## The mean nearest-neighbour distance and surface energy of films with (11-20) faces

What follows is a table of mean nearest-neighbour distance and surface energy for 15 films with (11-20) faces, all of it calculated with PET-MAD-S 1.6 in UPET.

\begin{tabular}{lrrrr}
\hline
crystal & crystal structure & film & mean nearest-neighbour distance (Å) & surface energy (J/m²) \\
\hline
SnPbSeS(11-20) & R3m & 4.3 Å & 2.66 & 0.16 \\
GeTe(11-20) & R3m & 4.2 Å & 2.77 & 0.21 \\
ZnHgSe2(11-20) & P3m1 & 8.3 Å & 2.46 & 0.23 \\
InCuSeS(11-20) & P3m1 & 4.0 Å & 2.36 & 0.30 \\
KHgAs(11-20) & P6\_3/mmc & 9.0 Å & 2.79 & 0.36 \\
MgZn4S5(11-20) & R3m & 3.8 Å & 2.25 & 0.45 \\
Zn5Se2S3(11-20) & R3m & 5.8 Å & 2.31 & 0.50 \\
BaAgAs(11-20) & P6\_3/mmc & 11.4 Å & 2.83 & 0.79 \\
Al4InAs3P2(11-20) & R3m & 6.0 Å & 2.40 & 0.84 \\
AlCuAg(11-20) & P3m1 & 5.6 Å & 2.50 & 1.19 \\
GaAlN2(11-20) & P3m1 & 7.8 Å & 1.85 & 2.19 \\
AlCoO3(11-20) & R-3 & 7.2 Å & 1.83 & 2.30 \\
TaMoCN(11-20) & P3m1 & 5.9 Å & 2.06 & 2.31 \\
NbN(11-20) & NiAs type & 7.5 Å & 2.13 & 2.67 \\
ZrHf3N4(11-20) & R-3m & 4.8 Å & 2.21 & 2.94 \\
\hline
\end{tabular}

Of all the crystals in the table, BaAgAs(11-20) has the largest mean nearest-neighbour distance, 2.83 Å. The smallest mean nearest-neighbour distance, 1.83 Å, belongs to AlCoO3(11-20). Crystals with a higher surface energy mostly turn out to have a smaller mean nearest-neighbour distance. The rule does not hold for BaAgAs(11-20) compared with ZnHgSe2(11-20). Its surface energy is higher (0.79 J/m² versus 0.23 J/m²), but its mean nearest-neighbour distance is larger (2.83 Å versus 2.46 Å).